# Density, mean nearest-neighbour distance and Fermi velocity for a set of crystals of space group Pmmn

All density, mean nearest-neighbour distance and Fermi velocity values in the following table come from LDA calculations in SIESTA 5.4.2. The table covers 7 crystals of space group Pmmn.

```
crystal  density (g/cm³)  mean nearest-neighbour distance (Å)  mean Fermi velocity (×10⁵ m/s)
FeNi               9.154                                2.407                           2.418
AgPd              11.819                                2.724                           4.404
CuSe               6.944                                2.411                           5.663
NiSi               6.531                                2.319                           5.938
AgPt              16.318                                2.719                           8.059
CuAg              10.352                                2.613                          10.045
AgAu              15.294                                2.828                          11.820
```

Of all entries, AgPt has the highest density, at 16.318 g/cm³, and NiSi the lowest, at 6.531 g/cm³. As a rule, where the density is higher, the mean nearest-neighbour distance is larger too. Not every pair fits. The mean nearest-neighbour distance of FeNi is smaller than that of CuSe (2.407 Å against 2.411 Å), although the density of FeNi is higher (9.154 g/cm³ against 6.944 g/cm³). A mean density of 13.446 g/cm³ holds for the 4 crystals that contain silver, and one of 7.543 g/cm³ for all others.